This table holds calculated maximum zone-centre phonon frequency without LO shift and mean nearest-neighbour distance for 9 crystals that contain hydrogen. The method was r2SCAN, run in GPAW 26.7.0.

```
crystal           max. phonon at Γ, no LO shift (cm⁻¹)  mean nearest-neighbour distance (Å)
Mg2FeH6 (Fm-3m)                                   1993                               1.7039
NaLiSiH6 (F-43m)                                  1987                               1.7240
NaAlH4 (I4_1/a)                                   1825                               1.7508
Ca2FeH6 (Fm-3m)                                   1753                               1.7913
GaSnPbH (P3m1)                                    1350                               2.1753
YH2 (fluorite)                                    1131                               2.2495
VH (rock salt)                                    1039                               1.9700
BaHCl (P6_3/mmc)                                   913                               2.8123
BaScGeH (P-6m2)                                    795                               2.5554
```

Of all the crystals here, BaHCl has the largest mean nearest-neighbour distance: 2.8123 Å. At the other end sits Mg2FeH6, with 1.7039 Å. Crystals with a higher maximum zone-centre phonon frequency without LO shift tend to have a smaller mean nearest-neighbour distance. The rule is not strict. GaSnPbH and VH break the pattern. With 1350 cm⁻¹ against 1039 cm⁻¹, GaSnPbH has the higher maximum zone-centre phonon frequency without LO shift. Its mean nearest-neighbour distance of 2.1753 Å is larger than the 1.9700 Å of VH.